# Results for crystals that contain iron: formation energy, volume per atom and net spin moment per atom

For 17 crystals that contain iron we calculated the formation energy, volume per atom and net spin moment per atom with PBEsol in VASP 6.6.1, and the results are in the table below. Unlike the other columns, the mean atomic mass needs no calculation beyond the formula.

| crystal | structure | formation energy (eV/atom) | mean atomic mass (u) | volume per atom (Å³) | net moment per atom (μB) |
|---|---|---|---|---|---|
| MnFeB | P4/mbm | -0.41 | 41 | 8.49 | 0.51 |
| GaFeO3 | R-3 | -1.56 | 35 | 9.89 | 0.00 |
| Sc2AlFeO6 | R3 | -2.87 | 27 | 10.35 | 0.50 |
| MnFe3 | P2/m | 0.05 | 56 | 10.73 | 1.75 |
| Fe4Ni | Fmmm | 0.02 | 56 | 10.83 | 1.91 |
| Fe3Si | Cu3Au type | -0.31 | 49 | 10.95 | 1.51 |
| FeCoNi5Pt | Immm | -0.05 | 75 | 11.18 | 0.99 |
| TiFeCo2 | Heusler | -0.22 | 55 | 11.75 | 1.29 |
| FeCoGe2 | P2_1 | -0.25 | 65 | 12.06 | 0.27 |
| Fe3Pd | Fm-3m | 0.11 | 68 | 12.39 | 2.16 |
| Fe13Sn3 | Pm-3m | 0.03 | 68 | 12.54 | 1.78 |
| Fe3CoPt3 | Cm | -0.10 | 116 | 13.03 | 1.58 |
| Fe2Pd5Pt | P4/mmm | -0.10 | 105 | 14.04 | 1.07 |
| FeNiAsBr | P3m1 | -0.02 | 67 | 15.99 | 0.51 |
| CrFeTe2 | P-3m1 | 0.01 | 91 | 18.52 | 1.01 |
| CrFeTe2 | Pmma | 0.09 | 91 | 19.16 | 1.25 |
| Cr3Fe2Se8 | R3m | -0.35 | 69 | 19.63 | 0.49 |

The net spin moment per atom ranges from 0.00 μB for GaFeO3 up to 2.16 μB for Fe3Pd. On the whole, the net spin moment per atom and the formation energy go up together: a larger net spin moment per atom tends to come with a higher formation energy. Fe3Si and FeNiAsBr do not follow this. The net spin moment per atom of Fe3Si is larger (1.51 μB versus 0.51 μB), but its formation energy of -0.31 eV/atom is lower than the -0.02 eV/atom of FeNiAsBr.